**Table of lattice parameter c, elastic constant C13 and elastic constant C12 for crystals of the CdI2 type**

For each of 9 crystals of the CdI2 type, the table gives lattice parameter c, elastic constant C13 and elastic constant C12. The values come from calculations with MACE-MPA-0, carried out in MACE.

| crystal | c (Å) | C13 (GPa) | C12 (GPa) |
|---|---|---|---|
| SrSi2 | 5.0510 | 45.35 | 42.2 |
| CoCu2 | 6.3162 | 75.55 | 117.3 |
| CoNi2 | 6.1125 | 117.58 | 143.5 |
| TiNb2 | 2.8550 | 121.43 | 133.9 |
| Co2Rh | 6.2474 | 122.49 | 149.3 |
| NbRe2 | 7.2444 | 152.33 | 209.5 |
| TiW2 | 2.7660 | 201.41 | 183.8 |
| Ta2B | 4.9877 | 213.46 | 207.5 |
| TaMo2 | 2.8039 | 249.68 | 221.2 |

Crystals with a higher elastic constant C13 tend to have a higher elastic constant C12. The tendency does not hold in every case. Compare TiNb2 and CoNi2: the former has the higher elastic constant C13 (121.43 GPa against 117.58 GPa), but its elastic constant C12 is lower (133.9 GPa against 143.5 GPa).

SrSi2 has the lowest elastic constant C13 in the table, at 45.35 GPa. The highest elastic constant C13, 249.68 GPa, is found for TaMo2. For the 3 entries that contain cobalt, the mean elastic constant C13 is 105.21 GPa, compared with 163.94 GPa for all other entries.